# Density of states near the Fermi level, volume per atom and bulk modulus of crystals of two elements

For 7 crystals of two elements we calculated density of states near the Fermi level, volume per atom and bulk modulus with r2SCAN, using VASP 6.6.1, and collected the results in the table. Unlike the other columns, the mean atomic mass comes from the formula and was not calculated.

```
crystal     structure  mean atomic mass (u)  DOS within 0.2 eV of the Fermi level (states/eV per atom)  volume per atom (Å³)  bulk modulus (GPa)
Ba3P         P6_3/mcm                110.74                                                       0.92                58.760               10.01
Cd3Ni      Cu3Au type                 98.98                                                       0.41                17.617               93.08
LaPb3      Cu3Au type                190.13                                                       0.64                30.285               52.41
MgPd        CsCl type                 65.36                                                       0.41                15.697              104.10
Li3Pb           Fm-3m                 57.00                                                       0.31                18.741               26.85
BeTe        rock salt                 68.31                                                       0.27                19.349               68.66
Mg2Ni    antifluorite                 35.77                                                       0.37                18.745               57.71
```

No crystal here exceeds the density of states near the Fermi level of Ba3P, which is 0.92 states/eV per atom, and none falls below that of BeTe, which is 0.27 states/eV per atom. There is a tendency for the density of states near the Fermi level to be higher in crystals whose mean atomic mass is higher. An exception appears with BeTe (mean atomic mass 68.31 u, density of states near the Fermi level 0.27 states/eV per atom) and Mg2Ni (mean atomic mass 35.77 u, density of states near the Fermi level 0.37 states/eV per atom): the crystal with the higher mean atomic mass, BeTe, has the lower density of states near the Fermi level.